### Crystals that contain indium: computed maximum atomic spin moments

The table below lists the maximum atomic spin moments of 8 crystals that contain indium, calculated with LAK in VASP 6.6.1. The structures used were not relaxed with the present method but had been relaxed earlier with PBE. The mean atomic mass in the table is not a result of the calculations but follows directly from the formula.

```
crystal	structure	max. spin moment of an atom (μB)	mean atomic mass (u)
MnInNiAg	P4mm	4.1	84.08
KIn2MoF6	Fm-3m	2.6	47.87
InCo2Cu	P3m1	2.1	74.06
Ba2InReO6	Fm-3m	1.8	67.17
In2Cu2O5	P6_3/mmc	0.7	48.53
TiInO3	R3c	0.7	42.14
AlInCu2O4	P3m1	0.7	41.61
Zr2InMo2Te8	Imm2	0.3	116.15
```

- The largest maximum atomic spin moment in the table is found for MnInNiAg (4.1 μB), and the smallest maximum atomic spin moment for Zr2InMo2Te8 (0.3 μB).
- When mean atomic mass is compared with maximum atomic spin moment, no clear pattern is found for these crystals.
- A mean maximum atomic spin moment of 1.0 μB is obtained for the 4 crystals that contain oxygen, compared with 2.3 μB for the others.
- A pair with nearly identical mean atomic mass is KIn2MoF6 and In2Cu2O5, at 47.87 u and 48.53 u. Their values of maximum atomic spin moment, 2.6 μB and 0.7 μB, are quite different.

Calculations of this type do not establish that the crystals can be made, and a number of them exist only on paper.